### Aluminium-doped crystals: maximum gap near the Fermi level and distance to the site's neighbours

The table below lists the maximum gap near the Fermi level and distance to the site's neighbours of 8 aluminium-doped crystals, all calculated with LDA in VASP.

| crystal | crystal structure | defect | max. gap near the Fermi level (eV) | mean distance to neighbours (Å) |
|---|---|---|---|---|
| ZnGeP2 | I-42d | Al-doped, cell of 32 atoms | 1.07 | 2.337 |
| NiSi3P4 | I-42m | Al-doped, cell of 32 atoms | 0.24 | 2.332 |
| Sc3In2N5 | Immm | Al-doped, cell of 30 atoms | 1.05 | 2.141 |
| Mg2ZnO3 | P3m1 | Al-doped, cell of 36 atoms | 1.67 | 1.792 |
| LuScO3 | P3m1 | Al-doped, cell of 30 atoms | 3.74 | 1.790 |
| La2Si3O9 | P6_3/m | Al-doped, cell of 28 atoms | 4.45 | 1.752 |
| BN | – | Al-doped, sheet, cell of 32 atoms | 3.88 | 1.718 |
| Si2CO6 | C2 | Al-doped, cell of 36 atoms | 5.89 | 1.708 |

On the whole, the maximum gap near the Fermi level is smaller where the distance to the site's neighbours is larger. The trend does not hold for Al-doped ZnGeP2 and Al-doped NiSi3P4. With 2.337 Å, Al-doped ZnGeP2 has the larger distance to the site's neighbours (against 2.332 Å for Al-doped NiSi3P4), but its maximum gap near the Fermi level is larger: 1.07 eV against 0.24 eV. The distance to the site's neighbours ranges from 1.708 Å for Al-doped Si2CO6 to 2.337 Å for Al-doped ZnGeP2.